Maximum shift of a host atom and defect formation energy of nitrogen interstitials in crystals that contain palladium

This table contains 6 nitrogen interstitials in crystals that contain palladium together with their maximum shift of a host atom and defect formation energy, each calculated with PET-OMAD-S as implemented in UPET.

| crystal | crystal structure | defect | max. shift of a host atom (Å) | defect formation energy (eV) |
|---|---|---|---|---|
| Pd | hcp | N interstitial, cell of 37 atoms | 0.066 | 0.8 |
| Y3Pd4 | R-3 | N interstitial, cell of 29 atoms | 0.211 | -0.5 |
| Ga5Pd | I4/mcm | N interstitial, cell of 25 atoms | 0.274 | 0.4 |
| SrPd2 | cubic Laves | N interstitial, cell of 25 atoms | 0.366 | 1.1 |
| PdGe | Pnma | N interstitial, cell of 33 atoms | 0.619 | 2.3 |
| PdPtSiGe | Pmn2_1 | N interstitial, cell of 33 atoms | 0.651 | 1.9 |

The highest defect formation energy in the table is found for the N interstitial in PdGe, with 2.3 eV. The lowest defect formation energy is that of the N interstitial in Y3Pd4, with -0.5 eV. Crystals with a larger maximum shift of a host atom tend to have a higher defect formation energy, although not without exception. An exception is the N interstitial in Y3Pd4: its maximum shift of a host atom is larger than that of the N interstitial in Pd (0.211 Å against 0.066 Å), yet its defect formation energy is lower (-0.5 eV against 0.8 eV).

The pure elements serve as the reference for exchanged atoms, and all defects are neutral.